The following Debye temperature, elastic constant C44 and elastic constant C33 of 9 crystals that contain zirconium were calculated with UPET 0.3.1 at the PET-OMat-S level. The formula alone fixes the mean atomic mass, so this column is not a computed result.

| crystal | elastic Debye temperature (K) | C44 (GPa) | C33 (GPa) | mean atomic mass (u) |
|---|---|---|---|---|
| ZrAg (P4/nmm) | 287 | 68 | 134.56 | 99.5 |
| ZrHfAl2Pd2 (P-62m) | 305 | 79 | 138.09 | 89.4 |
| ZrSi2C3 (I-4m2) | 554 | 31 | 297.33 | 30.6 |
| ZrSi4GeN8 (I-4) | 648 | 130 | 233.96 | 27.7 |
| ZrNb3C2N2 (P3m1) | 616 | 101 | 507.13 | 52.7 |
| ZrTaGe2 (R-3m) | 272 | 96 | 150.65 | 104.4 |
| ZrSn3S8 (R-3m) | 273 | 19 | 74.81 | 58.7 |
| Zr3Si3N8 (R3) | 576 | 81 | 352.00 | 33.6 |
| Cs2ZrFe3F12 (R-3m) | 258 | 16 | 55.92 | 41.8 |

The Debye temperature of ZrSi4GeN8, 648 K, is the highest Debye temperature listed, while that of Cs2ZrFe3F12, 258 K, is the lowest Debye temperature. A higher elastic constant C33 generally goes with a higher Debye temperature across these crystals. Compare ZrTaGe2 with ZrAg: the elastic constant C33 is 150.65 GPa against 134.56 GPa, while the Debye temperature is 272 K against 287 K, so the Debye temperature of ZrTaGe2 is lower despite its higher elastic constant C33. For the 3 crystals that contain nitrogen, the mean Debye temperature comes to 613 K, while the other crystals give 325 K.